Mean nearest-neighbour distance and effective hole mass of crystals that contain aluminium

Below are 16 crystals that contain aluminium. The mean nearest-neighbour distance and effective hole mass shown for them are PBE+D3(BJ) results from CP2K.

```
crystal             mean nearest-neighbour distance (Å)  hole mass (mₑ)
Al2O3 (R-3)                                        1.85            2.09
Al2Ga3InN6 (Cm)                                    1.94            0.60
InAlN2 (P-4m2)                                     1.98            0.34
AlBP2 (P-4m2)                                      2.11            0.32
Al2S3 (Cc)                                         2.22            1.36
AlCuS2 (I-42d)                                     2.27            0.70
GaAlP2 (R3m)                                       2.36            0.27
Al2AsP (R3m)                                       2.39            0.29
AlGa2In2P5 (R3m)                                   2.40            0.21
Al4As3P (Cm)                                       2.41            0.27
Al3Ga2As4P (R3m)                                   2.43            0.20
Al3In2As4P (Cm)                                    2.45            0.39
AlAs (zinc blende)                                 2.46            0.24
Al2SbP (P-4m2)                                     2.47            0.24
Al5Sb3AsP (R3m)                                    2.51            0.22
Al4BiSb3 (Pmm2)                                    2.68            0.14
```

Al4BiSb3 has the largest mean nearest-neighbour distance here, 2.68 Å. Al2O3 has the smallest, 1.85 Å. Put the effective hole mass next to the mean nearest-neighbour distance. Where the effective hole mass is larger, the mean nearest-neighbour distance is mostly smaller. Not every pair follows this. For Al3In2As4P, the effective hole mass is 0.39 mₑ, above the 0.27 mₑ of GaAlP2. But the mean nearest-neighbour distance of Al3In2As4P is 2.45 Å, which is larger than the 2.36 Å of GaAlP2. Here is another exception. AlCuS2 has the larger effective hole mass, 0.70 mₑ against 0.34 mₑ for InAlN2. Still, its mean nearest-neighbour distance is larger: 2.27 Å against 1.98 Å.